**Crystals that contain boron and their maximum zone-centre phonon frequency without LO shift, mean nearest-neighbour distance and band gap**

The table lists the maximum zone-centre phonon frequency without LO shift, mean nearest-neighbour distance and band gap of 11 crystals that contain boron, as calculated with HSE06 in the unnamed plane-wave code.

```
crystal      structure  max. phonon at Γ, no LO shift (cm⁻¹)  mean nearest-neighbour distance (Å)  band gap (eV)
BN            wurtzite                                  1156                                 1.55            6.5
TaVB4             Pmma                                   966                                 1.93            0.0
AlB3As3N          P3m1                                   935                                 1.95            0.0
BP         zinc blende                                   842                                 1.96            1.9
In3BN4           P-43m                                   704                                 1.83            0.8
MoB               Cmcm                                   695                                 2.07            0.0
LiAgB2S4           I-4                                   691                                 2.08            3.0
Mn2B            I4/mcm                                   634                                 2.09            0.0
LiAgB2Se4          I-4                                   615                                 2.21            2.8
CuBSe2           I-42d                                   610                                 2.16            2.4
LiAgB2Te4          I-4                                   552                                 2.40            2.1
```

The mean nearest-neighbour distance ranges from 1.55 Å for BN to 2.40 Å for LiAgB2Te4. A higher maximum zone-centre phonon frequency without LO shift is in general accompanied by a smaller mean nearest-neighbour distance.

An exception is formed by AlB3As3N and In3BN4: AlB3As3N has the higher maximum zone-centre phonon frequency without LO shift (935 cm⁻¹ against 704 cm⁻¹), yet its mean nearest-neighbour distance is larger (1.95 Å against 1.83 Å). A steady rise of the mean nearest-neighbour distance is found along the series LiAgB2S4 2.08 Å, LiAgB2Se4 2.21 Å, LiAgB2Te4 2.40 Å, where only one element changes down a group.